### Table of lattice parameter c and transverse speed of sound for crystals of space group I-4

For 11 crystals of space group I-4, the lattice parameter c and transverse speed of sound below were calculated with LDA using GPAW.

```
crystal       c (Å)  transverse speed of sound (km/s)
Li2GaInTe4  12.0650                               1.6
BaW2PbO8    11.9450                               1.8
WMoPb2O8    11.6707                               1.8
LiGa2CuTe4  11.8805                               1.9
AlInCdSe4   11.2078                               2.0
HgAl2Se4    10.6929                               2.0
ZnGaInSe4   11.2029                               2.1
ZnAl2Se4    10.7350                               2.5
Mg2SiPbP4   10.9611                               2.7
Al2CuAgS4   10.4639                               2.8
ZrHfGe2O8   10.3862                               3.6
```

ZrHfGe2O8 has the highest transverse speed of sound in the table (3.6 km/s), Li2GaInTe4 the lowest transverse speed of sound (1.6 km/s). As a rule, the transverse speed of sound is lower where the lattice parameter c is larger.

The tendency fails for Mg2SiPbP4 compared with HgAl2Se4: lattice parameter c 10.9611 Å against 10.6929 Å, yet transverse speed of sound 2.7 km/s against 2.0 km/s, so its transverse speed of sound is higher despite its larger lattice parameter c. Averaged over the 3 crystals that contain gallium, the transverse speed of sound is 1.9 km/s. Over the others it is 2.4 km/s.